Computed volume per atom and density of crystals of the CsCl type

Below are the volume per atom and density of 11 crystals of the CsCl type. These were computed, not measured. We used PBE as run in VASP. We did not calculate the mean atomic mass. We read it off the chemical formula.

| crystal | volume per atom (Å³) | density (g/cm³) | mean atomic mass (u) |
|---|---|---|---|
| HfOs | 17.3 | 17.7 | 184.36 |
| BaHg | 37.6 | 7.5 | 168.96 |
| YHg | 25.9 | 9.3 | 144.75 |
| TbMo | 21.5 | 9.8 | 127.44 |
| SrV | 31.8 | 3.6 | 69.28 |
| AlRu | 13.6 | 7.8 | 64.03 |
| NbP | 15.0 | 6.9 | 61.94 |
| LiRu | 12.2 | 7.4 | 54.00 |
| FeO | 9.3 | 6.4 | 35.92 |
| AlC | 9.8 | 3.3 | 19.50 |
| BF | 11.0 | 2.3 | 14.90 |

Of all the crystals, BaHg reached the largest volume per atom: 37.6 Å³. FeO had the smallest volume per atom: 9.3 Å³. We saw a tendency in the table. Where the mean atomic mass was higher, the volume per atom was mostly larger too. The tendency failed for HfOs and SrV. HfOs had a higher mean atomic mass (184.36 u against 69.28 u). But its volume per atom of 17.3 Å³ was smaller than the 31.8 Å³ of SrV.